Calculations with PW91 in ABINIT gave the minimum direct gaps of 6 crystals of space group Fm-3m. These values are collected in the table. The structures used here come from an earlier relaxation with r2SCAN. Unlike the other columns, the mean atomic mass is fixed by the formula. It was not calculated.

```
crystal     minimum direct gap (eV)  mean atomic mass (u)
Na3YBr6                        3.10                  63.7
Cs2AgSbCl6                     2.34                  70.8
Cs2TiCl6                       2.28                  58.5
Cs2AgSbBr6                     1.90                  97.5
Cs2AgSbI6                      1.36                 125.7
K2PtBr6                        1.09                  83.6
```

Where the minimum direct gap is larger, the mean atomic mass is mostly lower. Check Na3YBr6 and Cs2TiCl6 for yourself. Na3YBr6 has the larger minimum direct gap (3.10 eV, against 2.28 eV for Cs2TiCl6), yet its mean atomic mass (63.7 u) is higher than that of Cs2TiCl6 (58.5 u). Whether all of these crystals can be made is not shown by such calculations. Some have never been more than hypothetical.